# Table of entropy at 298 K and transverse speed of sound for crystals of space group P-43m

The following table holds calculated values. It gives the entropy at 298 K and transverse speed of sound for 12 crystals of space group P-43m. The calculations used PBEsol in VASP 6.6.1.

```
crystal      entropy at 298 K (J/(K·mol of atoms))  transverse speed of sound (km/s)
Li4Al4SiGe3                                   23.4                               4.1
Zn4TeS3                                       32.6                               2.6
Ga4Sb3P                                       36.1                               2.5
Ge5Sn3                                        37.3                               2.5
AlGa3Sb4                                      37.3                               2.4
Ga4Sb3As                                      37.7                               2.4
Zn3CdSe4                                      38.0                               2.1
Cd3HgS4                                       38.1                               1.7
LuY3Pt4Sb4                                    38.8                               2.3
Cu4I3Br                                       44.4                               1.6
BeHg3Te4                                      46.5                               1.5
MgHg3Te4                                      49.7                               1.4
```

As a rule, a higher transverse speed of sound goes with a lower entropy at 298 K in this table. LuY3Pt4Sb4 and Zn3CdSe4 form an exception. LuY3Pt4Sb4 has the higher transverse speed of sound of the two, with 2.3 km/s against 2.1 km/s. Its entropy at 298 K, however, is higher, with 38.8 J/(K·mol of atoms) against 38.0 J/(K·mol of atoms).

Consider the 3 crystals that contain mercury. Their transverse speed of sound has a mean of 1.5 km/s. The other crystals have a mean transverse speed of sound of 2.5 km/s. The highest transverse speed of sound belongs to Li4Al4SiGe3. The lowest transverse speed of sound belongs to MgHg3Te4.